**Calculated band gap and density for crystals of space group I222**

We run PBEsol calculations in VASP 6.6.1 on 11 crystals of space group I222 and collect their band gap and density in the table below. Keep in mind that PBEsol usually underestimates band gaps compared with measurements.

```
crystal        band gap (eV)  density (g/cm³)
MgZnSi2O6              3.930              2.8
ZrHf4SnO12             3.900              4.2
Hf2Ti4SiGeO16          2.297              5.5
Na4ZnCdS4              2.004              3.0
LiInAg6S4              1.096              5.5
CaAu2SiS4              0.914              5.5
GaIn2TlTe4             0.000              7.0
Al2GaInTe4             0.000              5.7
BaAg2GeSe4             0.000              6.0
GaInSe2                0.000              5.8
HfTa4NbSi12            0.000              8.5
```

- HfTa4NbSi12 has the highest density in the table, 8.5 g/cm³, and MgZnSi2O6 has the lowest, 2.8 g/cm³.
- If we compare any two crystals, the one with the higher density most often has the smaller band gap.
- Compare ZrHf4SnO12 with Na4ZnCdS4. With 4.2 g/cm³ against 3.0 g/cm³, ZrHf4SnO12 has the higher density, yet its band gap of 3.900 eV comes out larger than the 2.004 eV we find for Na4ZnCdS4.
- Group the 3 crystals that contain oxygen together, and their mean density comes to 4.2 g/cm³. The rest come to 5.9 g/cm³.